Computed maximum atomic spin moment and maximum zone-centre phonon frequency without LO shift for crystals that contain oxygen

Values for maximum atomic spin moment and maximum zone-centre phonon frequency without LO shift of 16 crystals that contain oxygen come from PBEsol calculations run in the unnamed plane-wave code.

<table>
<tr><th>crystal</th><th>max. spin moment of an atom (μB)</th><th>max. phonon at Γ, no LO shift (cm⁻¹)</th></tr>
<tr><td>GdGaO3 (C2/m)</td><td>6.8</td><td>648</td></tr>
<tr><td>MnSO4 (Cmcm)</td><td>4.1</td><td>1196</td></tr>
<tr><td>MgFeO2 (R-3m)</td><td>3.4</td><td>541</td></tr>
<tr><td>MgCo3O4 (P4/mmm)</td><td>2.5</td><td>467</td></tr>
<tr><td>CrBiO3 (R32)</td><td>2.4</td><td>597</td></tr>
<tr><td>CaCr2O4 (I4_1/amd)</td><td>2.3</td><td>665</td></tr>
<tr><td>TiCrO3 (R3c)</td><td>1.9</td><td>584</td></tr>
<tr><td>Ba2LaRuO6 (P-1)</td><td>1.7</td><td>729</td></tr>
<tr><td>Sr2CrGeO6 (P-3m1)</td><td>1.6</td><td>666</td></tr>
<tr><td>ZrNiO3 (R-3)</td><td>1.6</td><td>638</td></tr>
<tr><td>Ni3SeO6 (R3)</td><td>1.5</td><td>552</td></tr>
<tr><td>Sr3NiO4 (Pm-3m)</td><td>1.5</td><td>343</td></tr>
<tr><td>La2TiMnO6 (Fm-3m)</td><td>1.2</td><td>751</td></tr>
<tr><td>Cu2GeSnO6 (R3)</td><td>0.7</td><td>655</td></tr>
<tr><td>KLaMoO4 (P4/nmm)</td><td>0.4</td><td>754</td></tr>
<tr><td>TiBiO3 (cubic perovskite)</td><td>0.0</td><td>537</td></tr>
</table>

I see no consistent link between the maximum zone-centre phonon frequency without LO shift and the maximum atomic spin moment in these data.